### Calculated volume per atom and formation energy of crystals that contain aluminium

This exercise uses 13 crystals that contain aluminium. Their volume per atom and formation energy come from calculations with MACE-MPA-0 in MACE.

```
crystal      structure  volume per atom (Å³)  formation energy (eV/atom)
Sc4Al3N7          R-3m                 10.23                      -1.586
Al3Ga2BN6         P3m1                 10.24                      -0.917
AlCdCuO3          P3m1                 10.93                      -1.533
LuY3Al2O9         P31m                 12.89                      -3.395
Al2Co        CdI2 type                 13.52                      -0.217
AlCoGe            Imma                 14.85                      -0.275
Ti2Ta2AlRu5       Amm2                 14.88                      -0.634
Al4CuRh           I422                 15.24                      -0.483
AlIn3As2N2        P3m1                 19.97                      -0.024
AlGa3AsP3          R3m                 21.48                      -0.450
Mg10AlAs          Amm2                 21.71                      -0.016
AlGa7As7P           Cm                 23.32                      -0.377
Al3Sb3AsP5        Pmm2                 25.02                      -0.083
```

The formation energy and the volume per atom mostly rise together. A crystal with a higher formation energy usually has a larger volume per atom. The trend has exceptions. One is Al2Co. Its formation energy is -0.217 eV/atom, above the -0.483 eV/atom of Al4CuRh. But its volume per atom, 13.52 Å³, is smaller than the 15.24 Å³ of Al4CuRh. On average, the volume per atom is 22.30 Å³ for the crystals that contain arsenic, of which there are 5. It is 12.85 Å³ for the rest.